Crystals that contain nitrogen: calculated minimum direct gaps

The minimum direct gaps given here for 13 crystals that contain nitrogen were obtained by calculation, with WC as the method and SIESTA as the code. The geometries entering the workflow had already been relaxed using r2SCAN, not the method of the property calculations. No calculation is needed for the mean atomic mass, since it follows from the formula alone.

```
crystal            minimum direct gap (eV)  mean atomic mass (u)
Hf2N2O (P2_1/m)                        1.8                    80
YInN2 (C2/m)                           1.3                    58
YGaInN3 (Imm2)                         0.6                    53
AlIn2AsN4 (I-4)                        0.6                    48
Ga3SbN4 (Cm)                           1.2                    48
Y3Sc2InN6 (P-3m1)                      1.0                    46
ScAlIn2N4 (I-4)                        2.0                    45
Si4GePbN8 (Pm)                         1.8                    36
NaNbN2 (R-3m)                          1.2                    36
Sc5InN6 (P2/m)                         0.5                    35
GeN2 (Pa-3)                            3.0                    34
B3As2N (Imm2)                          0.7                    33
Al5InN6 (P2/m)                         3.5                    28
```

Looking at the minimum direct gap column, Al5InN6 stands at the top with 3.5 eV, whereas Sc5InN6, at 0.5 eV, has the smallest minimum direct gap of the table. The values for minimum direct gap and mean atomic mass appear unrelated in this table.